The table lists 8 crystals of space group Cmc2_1 that contain phosphorus with their density and mean nearest-neighbour distance. All values were calculated with PBEsol in VASP 6.6.1.

| crystal | density (g/cm³) | mean nearest-neighbour distance (Å) |
|---|---|---|
| BaCa2P2 | 3.27 | 2.9227 |
| In3As2P | 5.33 | 2.5769 |
| Ga2InP3 | 4.43 | 2.3844 |
| AlGa2P3 | 3.55 | 2.3542 |
| Al3P2N | 2.66 | 2.0666 |
| Si2P2O | 2.47 | 1.8888 |
| Mg2PN3 | 3.11 | 1.7830 |
| Li2PNO2 | 2.63 | 1.7015 |

Crystals with a higher density tend to have a larger mean nearest-neighbour distance as well. The rule is not strict. Compare Ga2InP3 and BaCa2P2. The density of Ga2InP3 is higher, at 4.43 g/cm³ against 3.27 g/cm³. Yet its mean nearest-neighbour distance is smaller: 2.3844 Å against 2.9227 Å.